**Calculated Debye temperature, mean nearest-neighbour distance and Poisson's ratio for crystals of 5 elements**

The table below lists the calculated Debye temperature, mean nearest-neighbour distance and Poisson's ratio of 7 crystals of 5 elements. All values were obtained with PET-OMAD-S in UPET. Calculations of this kind cannot show whether all of these crystals can actually be made, and some of them exist only on paper.

<table>
<tr><th>crystal</th><th>structure</th><th>elastic Debye temperature (K)</th><th>mean nearest-neighbour distance (Å)</th><th>Poisson's ratio</th></tr>
<tr><td>CdCuAgGeTe4</td><td>I-4</td><td>177.8</td><td>2.614</td><td>0.3468</td></tr>
<tr><td>AgAuHgSiTe4</td><td>I-4</td><td>151.6</td><td>2.634</td><td>0.3690</td></tr>
<tr><td>Ti4PdPt3Si3Sn</td><td>R3m</td><td>350.4</td><td>2.528</td><td>0.3213</td></tr>
<tr><td>Y2ScAl8InN12</td><td>Cm</td><td>633.8</td><td>1.938</td><td>0.2990</td></tr>
<tr><td>YSc3Al3In2N9</td><td>P31m</td><td>703.4</td><td>2.148</td><td>0.2420</td></tr>
<tr><td>Cd3Pb9Te6Se4S2</td><td>C2/m</td><td>169.5</td><td>2.995</td><td>0.3185</td></tr>
<tr><td>HfCu2HgSeS3</td><td>Cm</td><td>173.1</td><td>2.338</td><td>0.4137</td></tr>
</table>

As a rule, though not without exceptions, the Debye temperature falls as the mean nearest-neighbour distance rises. One departure from the rule concerns CdCuAgGeTe4 and HfCu2HgSeS3. Although CdCuAgGeTe4 has the larger mean nearest-neighbour distance (2.614 Å, compared with 2.338 Å), its Debye temperature of 177.8 K is higher than the 173.1 K of HfCu2HgSeS3. The spread in Debye temperature is bounded by AgAuHgSiTe4, at 151.6 K, and YSc3Al3In2N9, at 703.4 K. Separating out the 3 crystals that contain tellurium gives an average Debye temperature of 166.3 K for this group and 465.2 K for all others.